Table of calculated band gaps for crystals of space group Imm2

The table below lists the band gaps of 14 crystals of space group Imm2, calculated at the HSEsol level with the unnamed code. The geometries were taken from earlier relaxations performed with PBEsol. The column of mean atomic masses is derived from the formulas and is not a result of the calculations.

\begin{tabular}{lrr}
\hline
crystal & mean atomic mass (u) & band gap (eV) \\
\hline
AlGa2SbN2 & 52.7 & 0.00 \\
TiTaSiC3 & 48.8 & 0.00 \\
TiTaWC3 & 74.8 & 0.00 \\
Sc2GeTe3Se & 89.2 & 0.58 \\
Ga3Sb2P & 80.6 & 0.83 \\
Al2In3Sb5 & 100.7 & 1.05 \\
Al2In3As5 & 77.3 & 1.20 \\
Al3In2As5 & 68.5 & 1.48 \\
ZnCd2Te3 & 112.2 & 1.67 \\
Ga3As2P & 65.0 & 1.72 \\
Cd3SeS2 & 80.1 & 1.73 \\
Y2Sc2In3N7 & 50.7 & 2.22 \\
Al2In3P5 & 55.3 & 2.22 \\
SrSc2HfO6 & 45.2 & 5.51 \\
\hline
\end{tabular}

No systematic connection between the band gap and the mean atomic mass is apparent in these data. Replacing one element by its heavier group neighbour lowers the band gap at each step of the series Al2In3P5 2.22 eV, Al2In3As5 1.20 eV, Al2In3Sb5 1.05 eV. The 3 crystals that contain scandium have a mean band gap of 2.77 eV, while the remaining ones average 1.08 eV.